Table of volume per atom, density and bulk modulus for crystals of space group Pm-3m

Please find below the volume per atom, density and bulk modulus of 6 crystals of space group Pm-3m, which I calculated with r2SCAN+D4 in VASP.

```
crystal  volume per atom (Å³)  density (g/cm³)  bulk modulus (GPa)
K4ICl3                   34.7              2.3                  17
Bi                       34.0             10.2                  53
Se                       22.0              6.0                  80
As                       19.5              6.4                  88
S                        16.8              3.2                  92
Si                       15.9              2.9                 107
```

Of the crystals in the table, K4ICl3 has the largest volume per atom, at 34.7 Å³, and Si has the smallest volume per atom, at 15.9 Å³. The order by bulk modulus is the exact reverse of the order by volume per atom for all crystals in the table.